### Maximum zone-centre phonon frequency without LO shift, formation energy and minimum direct gap for a set of crystals of four elements

With r2SCAN+D3(BJ) in the unnamed plane-wave code, the maximum zone-centre phonon frequency without LO shift, formation energy and minimum direct gap were calculated for 11 crystals of four elements. The table collects the results.

```
crystal     structure  max. phonon at Γ, no LO shift (cm⁻¹)  formation energy (eV/atom)  minimum direct gap (eV)
ScGaAu2Se4      P-3m1                                321.23                      -0.750                     0.43
GeSnSe2S2          Pm                                341.58                      -0.354                     0.74
Ag5PS4I2         Amm2                                512.30                      -0.333                     1.80
MgCu2SiS4       I-42m                                512.35                      -0.905                     2.21
SrBiAsO6         P312                                668.49                      -1.726                     2.38
KSn2BiO6         C2/m                                743.43                      -1.574                     2.51
GaInCu2O4       P-3m1                                748.88                      -1.368                     1.54
Ca2TaTlO6      P4/mmm                                836.79                      -2.406                     3.01
Sr2ScTaO6        C2/c                                848.20                      -3.554                     4.00
Sc2ZnSiO6        I4/m                                920.19                      -2.903                     2.65
SiGeSnN4       P2_1/m                                992.53                      -0.398                     2.34
```

The highest formation energy in the table belongs to Ag5PS4I2, at -0.333 eV/atom, and the lowest to Sr2ScTaO6, at -3.554 eV/atom. A higher formation energy usually comes with a smaller minimum direct gap in this table, with some exceptions. For Ag5PS4I2 and ScGaAu2Se4 the tendency is reversed: formation energy -0.333 eV/atom against -0.750 eV/atom, minimum direct gap 1.80 eV against 0.43 eV, so Ag5PS4I2 has the higher formation energy but the larger minimum direct gap. In the comparison of SiGeSnN4 with GaInCu2O4, the tendency breaks down as well. The formation energy is higher for SiGeSnN4 (-0.398 eV/atom) than for GaInCu2O4 (-1.368 eV/atom), but the minimum direct gap of SiGeSnN4, 2.34 eV, is larger than the 1.54 eV found for GaInCu2O4. Averaged over the 6 crystals that contain oxygen, the formation energy is -2.255 eV/atom, against -0.548 eV/atom for the rest.